Table entries give the band gaps for 6 crystals that contain barium. These values come from WC calculations carried out in Quantum ESPRESSO. Before these calculations, all structures were relaxed with PBE. The mean atomic mass is not a calculated result. It follows directly from the chemical formula.

```
crystal	band gap (eV)	mean atomic mass (u)
Ba2ZrSnO6 (P4/mmm)	1.83	58.1
Ba2TaGaO6 (P4/mmm)	1.22	62.1
Ba2ZrTiO6 (Amm2)	2.76	51.0
Ba2NbBiO6 (P4/mmm)	0.00	67.3
BaCaZr2O6 (P4/mmm)	3.15	45.6
BaCaTi2O6 (Imm2)	2.48	36.9
```

The band gap ranges from 0.00 eV for Ba2NbBiO6 to 3.15 eV for BaCaZr2O6. In general, the mean atomic mass falls as the band gap rises, though not in every case. The tendency does not hold for Ba2ZrTiO6 and BaCaTi2O6: Ba2ZrTiO6 has the larger band gap, 2.76 eV against 2.48 eV, but a higher mean atomic mass, 51.0 u against 36.9 u. Among the 3 entries that contain zirconium, the mean band gap is 2.58 eV. Among the other entries, it is 1.23 eV.